### Point defects in crystals that contain yttrium: substitution energy and distance to the site's neighbours

I calculated the substitution energy and distance to the site's neighbours of 13 point defects in crystals that contain yttrium with PET-OMAD-S, using UPET, and collected the results in the following table.

```
crystal    crystal structure                                                                 defect  substitution energy (eV)  mean distance to neighbours (Å)
YAlRu3Si               P-6m2                                             Ti-doped, cell of 36 atoms                       2.0                            3.245
YSb                rock salt                                             Sr-doped, cell of 32 atoms                       0.8                            3.152
YRu3B2                  Cmmm  Zr-doped, −1.6% biaxial strain in the (10-10) plane, cell of 36 atoms                       0.1                            3.091
YScGaAu                P-43m                                             La-doped, cell of 32 atoms                       0.3                            3.087
YSi2                I4_1/amd                                             Zr-doped, cell of 30 atoms                       0.7                            3.001
Y2CoAgSb2                R3m                                             Au-doped, cell of 24 atoms                      −0.7                            2.876
Y2PN                    R-3m                                             La-doped, cell of 28 atoms                       1.1                            2.702
Cs2YAgCl6              Fm-3m                                             Zn-doped, cell of 40 atoms                       0.1                            2.525
YScInN3                 P3m1                                             Sr-doped, cell of 24 atoms                       3.3                            2.475
Y2Sc2AlN5                R3m                                             Ca-doped, cell of 30 atoms                       2.0                            2.411
Y2CoAgBi2                R3m                                             Zr-doped, cell of 24 atoms                       1.0                            2.338
Y2ScInN4                C2/m                                             Sn-doped, cell of 32 atoms                       0.3                            2.300
YTaC2                   R-3m                                             Hf-doped, cell of 28 atoms                       0.0                            2.300
```

The substitution energy ranged from −0.7 eV for Au-doped Y2CoAgSb2 to 3.3 eV for Sr-doped YScInN3. I looked for a link between distance to the site's neighbours and substitution energy but found none that was clear in these data. The mean substitution energy was 1.7 eV for the 4 crystals that contain nitrogen and 0.5 eV for the remaining ones. The defect energies were for neutral defects, with atoms exchanged with the pure elements.